## Computed volume per atom and density of states near the Fermi level for a set of crystals of three elements

The following table contains calculated values of volume per atom and density of states near the Fermi level for 8 crystals of three elements. The calculations were carried out in VASP with r2SCAN. The mean atomic mass in the table is not a result of the calculations. It follows directly from the formula.

| crystal | volume per atom (Å³) | mean atomic mass (u) | DOS within 0.2 eV of the Fermi level (states/eV per atom) |
|---|---|---|---|
| HgPb2Te3 (Immm) | 32.688 | 166 | 0.3 |
| MgCdTe2 (P4/mmm) | 27.363 | 98 | 0.2 |
| Zr6CO (P312) | 18.629 | 72 | 0.5 |
| NbMoS3 (P2_1/m) | 17.353 | 57 | 0.3 |
| Ti3Nb2Ru5 (P2/m) | 14.975 | 83 | 0.6 |
| W2MoSi6 (Fmmm) | 13.415 | 70 | 0.1 |
| Co6WMo (P-6m2) | 11.364 | 79 | 0.6 |
| TaNbN2 (Pmma) | 10.647 | 75 | 0.2 |

A clear link between density of states near the Fermi level and mean atomic mass is not apparent in this set of crystals.